# Computed layer spacing and mean nearest-neighbour distance for sheets that contain gallium

Here are the layer spacing and mean nearest-neighbour distance of 10 sheets that contain gallium, as obtained from r2SCAN+D3(BJ) calculations with VASP 6.6.1.

```json
[
  {"crystal": "Ga2TeS", "form": "4 layers", "layer spacing (Å)": 8.0333, "mean nearest-neighbour distance (Å)": 2.46},
  {"crystal": "GaSb3Te2Se4", "form": "2 layers", "layer spacing (Å)": 9.7150, "mean nearest-neighbour distance (Å)": 2.73},
  {"crystal": "Ga4In2Se3S3", "form": "2 layers", "layer spacing (Å)": 8.1170, "mean nearest-neighbour distance (Å)": 2.41},
  {"crystal": "Ga6TeSe5", "form": "2 layers", "layer spacing (Å)": 8.1527, "mean nearest-neighbour distance (Å)": 2.46},
  {"crystal": "GaInS2", "form": "3 layers", "layer spacing (Å)": 8.0154, "mean nearest-neighbour distance (Å)": 2.43},
  {"crystal": "GaSb", "form": "turned 180°, Sb over Sb", "layer spacing (Å)": 9.5478, "mean nearest-neighbour distance (Å)": 2.75},
  {"crystal": "Ga4TeSeS2", "form": "2 layers", "layer spacing (Å)": 8.0374, "mean nearest-neighbour distance (Å)": 2.42},
  {"crystal": "Ga2TeSe", "form": "turned 180°, Se over Te", "layer spacing (Å)": 8.9633, "mean nearest-neighbour distance (Å)": 2.50},
  {"crystal": "GaInSe2", "form": "4 layers", "layer spacing (Å)": 8.2624, "mean nearest-neighbour distance (Å)": 2.56},
  {"crystal": "GaIn3Se2S2", "form": "2 layers", "layer spacing (Å)": 8.2483, "mean nearest-neighbour distance (Å)": 2.49}
]
```

- The mean nearest-neighbour distance ranges from 2.41 Å for Ga4In2Se3S3 up to 2.75 Å for GaSb.
- There is a tendency for the layer spacing to be larger where the mean nearest-neighbour distance is larger.
- Ga2TeS has a larger mean nearest-neighbour distance than Ga4In2Se3S3 (2.46 Å vs. 2.41 Å), yet the layer spacing of Ga2TeS is smaller: 8.0333 Å vs. 8.1170 Å.